# Films with (110) faces: work function and surface energy

Calculated with PBEsol in VASP 6.6.1, the work function and surface energy of 20 films with (110) faces are summarized in the following table.

| crystal | crystal structure | film | work function (eV) | surface energy (J/m²) |
|---|---|---|---|---|
| In2Ge(110) | antifluorite | 4.8 Å | 4.27 | 0.570 |
| ScZn(110) | CsCl type | 7.0 Å | 4.00 | 1.459 |
| MnZn(110) | CsCl type | 8.3 Å | 4.75 | 1.856 |
| NiPdSi2(110) | Pmm2 | 6.8 Å | 4.85 | 1.069 |
| LaMgAg2(110) | Heusler | 5.0 Å | 2.82 | 0.852 |
| Al4Cu(110) | I4/mmm | 8.0 Å | 4.42 | 1.171 |
| MgSc2Al(110) | Heusler | 9.7 Å | 4.08 | 1.384 |
| ZnSnAs2(110) | I-42d | 6.2 Å | 4.91 | 0.673 |
| MnGa(110) | P4/mmm | 11.3 Å | 4.62 | 1.731 |
| Si3Ge2C3(110) | Fmm2 | 7.1 Å | 4.81 | 1.767 |
| Cu2AgPt(110) | Pmm2 | 8.8 Å | 5.02 | 1.403 |
| Ni2SiGe(110) | Pmc2_1 | 8.7 Å | 4.69 | 1.616 |
| MgSc(110) | CsCl type | 10.1 Å | 3.78 | 1.147 |
| CdAgSb(110) | half-Heusler | 9.3 Å | 4.40 | 0.591 |
| GaSb(110) | zinc blende | 6.5 Å | 4.64 | 0.589 |
| MnCo2Sb(110) | Heusler | 4.2 Å | 4.40 | 1.673 |
| Nb2Mo3(110) | I4/mmm | 9.0 Å | 4.51 | 2.847 |
| NiRu(110) | P4/mmm | 9.0 Å | 4.97 | 2.945 |
| Ga2Cu(110) | antifluorite | 6.1 Å | 4.49 | 1.068 |
| Fe4Co(110) | I4/m | 8.9 Å | 4.15 | 2.972 |

At 2.972 J/m², the surface energy of Fe4Co(110) is the highest in the table. That of In2Ge(110), 0.570 J/m², is the lowest. Comparing the surface energy with the work function across the table reveals no clear trend. Although their surface energies are almost equal, 1.384 J/m² for MgSc2Al(110) and 1.403 J/m² for Cu2AgPt(110), the work functions differ markedly: 4.08 eV against 5.02 eV.